Below are the substitution energy, change in volume per atom, distance to the site's neighbours and density of states near the Fermi level of 8 silver-doped crystals that contain gold. They come from r2SCAN calculations in the unnamed plane-wave code.

```
crystal      crystal structure                      defect  substitution energy (eV)  change in volume (%)  mean distance to neighbours (Å)  DOS within 0.4 eV of the Fermi level (states/eV per atom)
ThAl2Au2                P4/nmm  Ag-doped, cell of 30 atoms                       1.3                   0.2                           2.5807                                                        0.4
AuSb2                     Pa-3  Ag-doped, cell of 24 atoms                       0.6                   0.2                           2.8144                                                        0.4
Sr2AlGa3Au4               C222  Ag-doped, cell of 30 atoms                       1.1                   0.2                           2.6524                                                        0.4
In2CuAu3                  P4mm  Ag-doped, cell of 24 atoms                       0.4                   0.1                           2.8779                                                        0.3
In3Au4Sn3                 P3m1  Ag-doped, cell of 30 atoms                       0.6                   0.1                           2.8671                                                        0.3
Ta3Au                    Pm-3n  Ag-doped, cell of 32 atoms                       1.3                   0.0                           2.9064                                                        1.1
TiAu                    P4/nmm  Ag-doped, cell of 32 atoms                       0.8                   0.0                           2.9880                                                        0.5
Nb3Au2                  I4/mmm  Ag-doped, cell of 25 atoms                       0.7                   0.0                           3.0363                                                        0.6
```

For distance to the site's neighbours, Ag-doped Nb3Au2 stands at the top with 3.0363 Å. Ag-doped ThAl2Au2 stands at the bottom with 2.5807 Å. Change in volume per atom and distance to the site's neighbours mostly run in opposite directions. A larger change in volume per atom usually comes with a smaller distance to the site's neighbours. Defect energies are for neutral defects, with atoms exchanged with the pure elements.